Density and Young's modulus for a set of crystals that contain tin

Listed below are the density and Young's modulus of 14 crystals that contain tin. None of the values is taken from experiment: each was calculated with PET-OMat-S, with UPET 0.3.1 used for the runs. These calculations say nothing about whether each crystal can be made. Some of the crystals considered exist only on paper.

| crystal | structure | density (g/cm³) | Young's modulus (GPa) |
|---|---|---|---|
| ThCoSn | P-62m | 10.7 | 126.19 |
| Ni2Cu3AgSn2 | R3m | 9.2 | 52.24 |
| InCu6Sn | Fm-3m | 8.9 | 85.77 |
| CaHfAg2Sn4 | P4/mmm | 8.1 | 53.57 |
| Cr3Sn | P6_3/mmc | 8.1 | 155.76 |
| PbSnS3 | R3m | 5.1 | 22.07 |
| SiSn2 | P3m1 | 4.8 | 66.36 |
| SiSn | P-6m2 | 4.4 | 85.20 |
| Si5Ge5SnC | Cm | 4.2 | 127.37 |
| Sr4Ca4GeSn3 | Pm | 3.8 | 44.28 |
| Mg2Sn | antifluorite | 3.5 | 47.65 |
| Si3Sn | P3m1 | 3.5 | 102.70 |
| Si8SnC3 | Cm | 3.0 | 96.14 |
| Si9Sn | R3m | 2.8 | 127.00 |

If the crystals are sorted by Young's modulus, the values of density show no recognisable trend.